We calculated the outward shift of the neighbours and defect formation energy of 10 point defects in crystals that contain platinum with PET-OMat-S in UPET and list the results below.

| crystal | crystal structure | defect | mean outward shift of neighbours (Å) | defect formation energy (eV) |
|---|---|---|---|---|
| HfPtBi | I4mm | Pt-on-Bi antisite, cell of 27 atoms | 0.0 | -0.93 |
| Cu5Pt | Cmmm | Pt-on-Cu antisite (site 3 of 3), cell of 36 atoms | 0.0 | -0.33 |
| PtMo3 | Pm-3n | Pt-on-Mo antisite, cell of 32 atoms | 0.0 | -0.14 |
| Pd3Pt | Cu3Au type | Pd-on-Pt antisite, cell of 32 atoms | 0.0 | -0.01 |
| Pt | fcc | Pt vacancy, cell of 26 atoms | -0.1 | 0.76 |
| Al2PtRh | P4/mmm | Pt vacancy, −2.25% biaxial strain in the (001) plane, cell of 31 atoms | -0.1 | 1.19 |
| PdPtSi | P-62m | Pd vacancy, cell of 26 atoms | 0.0 | 1.28 |
| Pt4Bi7Sb | R3 | Sb-on-Pt antisite (next to 6 Bi), cell of 24 atoms | 0.2 | 1.29 |
| ScPtSb | half-Heusler | Sc-on-Sb antisite, cell of 24 atoms | -0.1 | 1.35 |
| Nb3Pt | Pm-3n | Nb-on-Pt antisite, cell of 32 atoms | 0.0 | 2.56 |

Ranked by outward shift of the neighbours, the crystals show no orderly sequence in defect formation energy. At the top of the defect formation energy scale stands the Nb-on-Pt antisite in Nb3Pt with 2.56 eV, at the bottom the Pt-on-Bi antisite in HfPtBi with -0.93 eV. Energies are for neutral defects, with the pure elements as the source and sink of exchanged atoms.